This table reports calculated gap between filled and empty levels and defect formation energy for 12 point defects in crystals that contain sulfur. The calculations used r2SCAN in VASP.

| crystal | crystal structure | defect | gap between filled and empty levels (eV) | defect formation energy (eV) |
|---|---|---|---|---|
| CrCuS2 | R3m | S-on-Cu antisite, cell of 28 atoms | 0.00 | 2.244 |
| FeS2 | Pnnm | Fe interstitial, cell of 25 atoms | 0.00 | 3.012 |
| Hg6Te3Se2S | P3m1 | Se vacancy (site 1 of 2), cell of 35 atoms | 0.00 | 1.510 |
| CuIrGeS4 | Imma | H interstitial, cell of 29 atoms | 0.00 | 1.427 |
| Cu3TeS3Cl | R3m | Cl vacancy, cell of 31 atoms | 0.00 | 2.527 |
| W2MoSeS5 | – | S-on-W antisite (next to 5 S and 1 Se), sheet, cell of 27 atoms | 0.42 | 6.072 |
| HfSn3SeS7 | R3m | S vacancy (site 2 of 3), cell of 23 atoms | 0.56 | 1.569 |
| Hg2SeS | P-4m2 | S vacancy, cell of 31 atoms | 0.59 | 1.237 |
| Mg2Pb2Se3S | Cm | Se-on-S antisite (next to 2 Mg and 4 Pb), cell of 32 atoms | 1.15 | 0.145 |
| CrAl3Cd2S8 | R-3m | N interstitial, cell of 29 atoms | 1.23 | 2.681 |
| Mg2ZnCdS4 | R3m | S vacancy (next to 3 Mg and 1 Zn), cell of 31 atoms | 1.93 | 4.448 |
| Zn2SeS | R3m | S-on-Se antisite, cell of 28 atoms | 2.10 | -0.301 |

The gap between filled and empty levels shows no systematic dependence on the defect formation energy among these crystals.